For 11 films with (0001) faces, the table gives the surface energy and mean nearest-neighbour distance as calculated with MEAM in LAMMPS 22 Jul 2025.

| crystal | crystal structure | film | surface energy (J/m²) | mean nearest-neighbour distance (Å) |
|---|---|---|---|---|
| Ag(0001) | P6_3/mmc | 7.2 Å | 0.8 | 2.8419 |
| Al3Ni2(0001) | P-3m1 | 4.9 Å | 1.2 | 2.4170 |
| Pd(0001) | hcp | 9.1 Å | 1.4 | 2.7405 |
| Ni(0001) | hcp | 10.0 Å | 1.5 | 2.4731 |
| MnFe2Ni9(0001) | P-3m1 | 12.1 Å | 1.8 | 2.4823 |
| TiPd3(0001) | P6_3/mmc | 6.8 Å | 2.0 | 2.7412 |
| MnFe2(0001) | CdI2 type | 7.3 Å | 2.1 | 2.4081 |
| Co(0001) | hcp | 14.1 Å | 2.1 | 2.4711 |
| TiNi3(0001) | P6_3/mmc | 14.4 Å | 2.1 | 2.5072 |
| Rh(0001) | hcp | 6.5 Å | 2.5 | 2.6818 |
| Ir(0001) | hcp | 11.1 Å | 2.8 | 2.7108 |

The highest surface energy belongs to Ir(0001) (2.8 J/m²), the lowest surface energy to Ag(0001) (0.8 J/m²). In this table, the mean nearest-neighbour distance and the surface energy show no clear relation. Compare Al3Ni2(0001) and MnFe2(0001): mean nearest-neighbour distance 2.4170 Å and 2.4081 Å, surface energy 1.2 J/m² and 2.1 J/m². The first pair is close, the second is not.